**Calculated band gap and density of crystals that contain tin**

Using VASP with r2SCAN+D3(BJ), we computed band gap and density for 8 crystals that contain tin. The values follow. The column of mean atomic mass needs no calculation, since the formula fixes it.

| crystal | mean atomic mass (u) | band gap (eV) | density (g/cm³) |
|---|---|---|---|
| SnTeSe (P6_3mc) | 108.43 | 0.00 | 6.49 |
| Hf2Sn2Te3Se2S3 (Pm) | 102.61 | 0.00 | 6.20 |
| GeSnSe2S2 (P1) | 68.90 | 1.89 | 4.12 |
| SnC (P6_3/mmc) | 65.36 | 0.25 | 4.76 |
| SnBiPS6 (R3) | 61.22 | 0.83 | 4.66 |
| SnS2 (Ibam) | 60.94 | 2.48 | 3.49 |
| ZrSn2S6 (P-3m1) | 57.89 | 1.35 | 4.21 |
| ZnSnN2 (P3m1) | 53.03 | 0.00 | 6.52 |

Values of density run from 3.49 g/cm³ (SnS2) up to 6.52 g/cm³ (ZnSnN2). Broadly, a crystal with a higher density has a smaller band gap. Crystals that contain sulfur (5 in all) average 4.54 g/cm³ in density, against 5.92 g/cm³ for the remaining ones.